### Calculated mean nearest-neighbour distance and shear modulus of crystals of space group Pm-3m

Using Quantum ESPRESSO 7.5 at the PBE level, the mean nearest-neighbour distance and shear modulus were computed for 14 crystals of space group Pm-3m, and the table below reports them.

```
crystal	mean nearest-neighbour distance (Å)	shear modulus (GPa)
Hf3CrN4	2.243	159
ZrHf3N4	2.279	154
Ru3GaC	2.175	124
Fe3PdN	2.088	86
AlNi3C	2.042	77
ZnNi3C	2.041	61
Y4PS3	2.781	55
Mg4N	2.391	39
La3InSi	3.086	21
Ca3PI3	3.099	20
CsNa3F4	2.663	16
K4H3Br	3.080	9
Na4HI3	3.175	9
Rb4Br3Cl	3.472	7
```

For most pairs of crystals in the table, the one whose mean nearest-neighbour distance is larger has the lower shear modulus. The tendency does not hold for Hf3CrN4 and ZnNi3C. Here the crystal with the larger mean nearest-neighbour distance is Hf3CrN4 (2.243 Å against 2.041 Å), but the shear modulus of Hf3CrN4 (159 GPa) is higher than that of ZnNi3C (61 GPa). The comparison of ZrHf3N4 with AlNi3C gives another exception. Although the mean nearest-neighbour distance of ZrHf3N4 is larger at 2.279 Å, against 2.042 Å for AlNi3C, its shear modulus of 154 GPa is higher than the 77 GPa found for AlNi3C.